**Young's modulus, band gap and mean nearest-neighbour distance for a set of crystals that contain sodium**

Using ABINIT with PBE, Young's modulus, band gap and mean nearest-neighbour distance were computed for 6 crystals that contain sodium, and these values make up the table below.

```
crystal,Young's modulus (GPa),band gap (eV),mean nearest-neighbour distance (Å)
Na3I2Cl (P-3m1),23.52,3.3,3.1032
NaCl (rock salt),35.69,5.0,2.8548
NaLi5Sb2 (P3m1),47.60,0.7,2.7817
NaLiS (half-Heusler),29.35,3.0,2.6966
NaZnF3 (cubic perovskite),78.10,3.4,2.1919
NaTi2BiO6 (P4mm),55.87,2.5,1.9583
```

- Of all entries, NaZnF3 shows the highest Young's modulus (78.10 GPa), while Na3I2Cl shows the lowest (23.52 GPa).
- Next, set Young's modulus against mean nearest-neighbour distance. On the whole, the crystals with a higher Young's modulus are those with a smaller mean nearest-neighbour distance.
- NaCl runs against this trend. Its Young's modulus is higher than that of NaLiS (35.69 GPa against 29.35 GPa), yet its mean nearest-neighbour distance is larger (2.8548 Å against 2.6966 Å).